The basal-plane product of resistivity and mean free path and Drude plasma energy shown here were calculated for 11 crystals of space group R-3m with the unnamed plane-wave code at the PBEsol level.

```
crystal  basal-plane product of resistivity and mean free path (×10⁻¹⁶ Ω m²)  Drude plasma energy (eV)
InBP2                                                                   8.12                       8.7
Nb2GaC                                                                 11.81                       4.9
TaNiSi4                                                                12.85                       4.8
Ba2N                                                                   21.85                       2.2
Zn3Ga2                                                                  7.19                      10.2
ZrMoGe2                                                                13.03                       3.5
AlNi                                                                   11.20                       6.4
Zn3In2                                                                  9.63                       8.1
AgPt                                                                    7.40                       7.0
TaSiB2                                                                  7.82                       6.7
Nb2AlC                                                                 12.29                       4.5
```

The highest Drude plasma energy belongs to Zn3Ga2 with 10.2 eV, the lowest Drude plasma energy to Ba2N with 2.2 eV. For most crystals, the larger the basal-plane product of resistivity and mean free path, the lower the Drude plasma energy. The trend does not always hold. InBP2 has a larger basal-plane product of resistivity and mean free path than AgPt (8.12 ×10⁻¹⁶ Ω m² against 7.40 ×10⁻¹⁶ Ω m²), yet its Drude plasma energy is higher: 8.7 eV compared with 7.0 eV. A further case is Zn3In2 against TaSiB2. Although Zn3In2 has the larger basal-plane product of resistivity and mean free path (9.63 ×10⁻¹⁶ Ω m² versus 7.82 ×10⁻¹⁶ Ω m²), its Drude plasma energy is higher, at 8.1 eV compared with 6.7 eV for TaSiB2.